The longitudinal speed of sound, transverse speed of sound, mean nearest-neighbour distance and elastic constant C11 shown below were not measured but calculated, with PET-OMat-S in UPET 0.3.1, for 18 elemental crystals.

| crystal | structure | longitudinal speed of sound (km/s) | transverse speed of sound (km/s) | mean nearest-neighbour distance (Å) | C11 (GPa) |
|---|---|---|---|---|---|
| Tl | hcp | 1.71 | 0.481 | 3.484 | 30.4 |
| Mg | R-3m | 5.48 | 3.151 | 3.170 | 55.2 |
| Y | hcp | 3.64 | 2.026 | 3.537 | 58.3 |
| Gd | hcp | 2.71 | 1.643 | 3.558 | 59.0 |
| Sc | fcc | 5.02 | 2.600 | 3.267 | 63.3 |
| Sb | bcc | 3.38 | 1.526 | 3.284 | 82.2 |
| Mn | fcc | 4.37 | 2.720 | 2.510 | 96.5 |
| Sb | Pm-3m | 3.35 | 2.039 | 3.095 | 132.5 |
| Si | diamond | 8.52 | 5.110 | 2.367 | 146.7 |
| Au | hcp | 2.86 | 0.842 | 2.916 | 151.6 |
| Pd | Fd-3m | 4.57 | 2.302 | 2.728 | 210.7 |
| Ta | bcc | 3.76 | 1.446 | 2.873 | 226.2 |
| Ru | fcc | 6.50 | 3.688 | 2.694 | 427.5 |
| Mo | bcc | 6.24 | 3.305 | 2.737 | 434.9 |
| Re | fcc | 5.16 | 2.785 | 2.775 | 489.3 |
| W | bcc | 5.06 | 2.743 | 2.759 | 490.4 |
| Ir | fcc | 5.31 | 3.122 | 2.738 | 558.3 |
| Os | hcp | 5.66 | 3.308 | 2.698 | 686.4 |

If we sort the table by mean nearest-neighbour distance, Gd comes out on top with 3.558 Å, and Si sits at the bottom with 2.367 Å. The mean nearest-neighbour distance and the longitudinal speed of sound generally move in opposite directions here: where the mean nearest-neighbour distance is larger, the longitudinal speed of sound is usually lower. The comparison of Mg with Mn goes against the trend. Although Mg has the larger mean nearest-neighbour distance of the two, 3.170 Å rather than 2.510 Å, its longitudinal speed of sound is higher: 5.48 km/s against 4.37 km/s.